# Point defects in crystals that contain sulfur: change in volume per atom, distance to the site's neighbours and substitution energy

For each of 12 point defects in crystals that contain sulfur, the table gives change in volume per atom, distance to the site's neighbours and substitution energy. Values are results of PBEsol calculations carried out with VASP.

| crystal | crystal structure | defect | change in volume (%) | mean distance to neighbours (Å) | substitution energy (eV) |
|---|---|---|---|---|---|
| RbLiS | P4/nmm | Sb-doped, cell of 24 atoms | 5.67 | 2.8272 | 3.45 |
| Hg2TeS | R3m | P-doped, cell of 28 atoms | -0.84 | 2.4683 | 0.69 |
| Zn3Hg2Se3S2 | R3m | Ga-doped, cell of 30 atoms | -0.50 | 2.3491 | -0.39 |
| Pb2TeS | R-3m | B-doped, cell of 28 atoms | -2.68 | 2.7285 | 4.93 |
| HfSO | P2_13 | Cl-doped, cell of 24 atoms | 0.07 | 2.8826 | 1.08 |
| Mg2Hg2SeS3 | Fmm2 | Br-doped, cell of 32 atoms | 2.56 | 2.8797 | 0.30 |
| SnSeS | Imma | Bi-doped, cell of 24 atoms | 1.35 | 2.7702 | 1.03 |
| ZnHgS2 | P3m1 | In-doped, cell of 32 atoms | 0.60 | 2.4797 | -0.39 |
| Cd2HgTeS2 | P3m1 | P-doped, cell of 24 atoms | -0.80 | 2.4641 | 1.28 |
| PtTeS | P3m1 | Bi-doped, cell of 27 atoms | 0.82 | 2.7367 | -0.04 |
| Sr2SnS4 | Ama2 | Pb-doped, cell of 28 atoms | 0.46 | 2.5061 | 1.26 |
| Cu3AsS4 | P-43m | Si-doped, cell of 32 atoms | -1.10 | 2.1722 | -1.82 |

Of the crystals listed, Sb-doped RbLiS has the largest change in volume per atom, at 5.67 %, and B-doped Pb2TeS the smallest, at -2.68 %. A larger distance to the site's neighbours mostly goes with a larger change in volume per atom in this set. A counterexample is B-doped Pb2TeS against Ga-doped Zn3Hg2Se3S2: its distance to the site's neighbours is larger (2.7285 Å against 2.3491 Å), but its change in volume per atom of -2.68 % is smaller than the -0.50 % of Ga-doped Zn3Hg2Se3S2. Energies are for neutral defects, with the pure elements as the source and sink of exchanged atoms.